Computed minimum direct gap, electron affinity and ionisation energy for films with (10-10) faces

Each row is one of 6 films with (10-10) faces, with its minimum direct gap, electron affinity and ionisation energy as calculated with revPBE in GPAW. Just so it's clear where the structures come from, they had been relaxed with PBE beforehand, not with the method used for these values.

```json
[
  {"crystal": "BeTe(10-10)", "crystal structure": "wurtzite", "film": "13.8 Å", "minimum direct gap (eV)": 3.112, "electron affinity (eV)": 2.08, "ionisation energy (eV)": 5.19},
  {"crystal": "InP(10-10)", "crystal structure": "wurtzite", "film": "14.6 Å", "minimum direct gap (eV)": 0.926, "electron affinity (eV)": 4.15, "ionisation energy (eV)": 5.08},
  {"crystal": "GaP(10-10)", "crystal structure": "wurtzite", "film": "6.7 Å", "minimum direct gap (eV)": 1.790, "electron affinity (eV)": 3.56, "ionisation energy (eV)": 5.23},
  {"crystal": "C(10-10)", "crystal structure": "P6_3/mmc", "film": "13.1 Å, H-capped", "minimum direct gap (eV)": 1.928, "electron affinity (eV)": 0.88, "ionisation energy (eV)": 2.81},
  {"crystal": "CdS(10-10)", "crystal structure": "wurtzite", "film": "14.6 Å", "minimum direct gap (eV)": 1.461, "electron affinity (eV)": 4.48, "ionisation energy (eV)": 5.94},
  {"crystal": "MgCd2Se3(10-10)", "crystal structure": "P6_3mc", "film": "3.8 Å", "minimum direct gap (eV)": 2.268, "electron affinity (eV)": 3.32, "ionisation energy (eV)": 5.59}
]
```

As a rough rule in this table, a larger electron affinity goes along with a smaller minimum direct gap, with some exceptions. Take BeTe(10-10) and C(10-10), though. The electron affinity of BeTe(10-10) is larger, 2.08 eV to 0.88 eV, but its minimum direct gap, at 3.112 eV, is larger than the 1.928 eV of C(10-10). Nothing in the table has a minimum direct gap above that of BeTe(10-10), 3.112 eV, or below that of InP(10-10), 0.926 eV.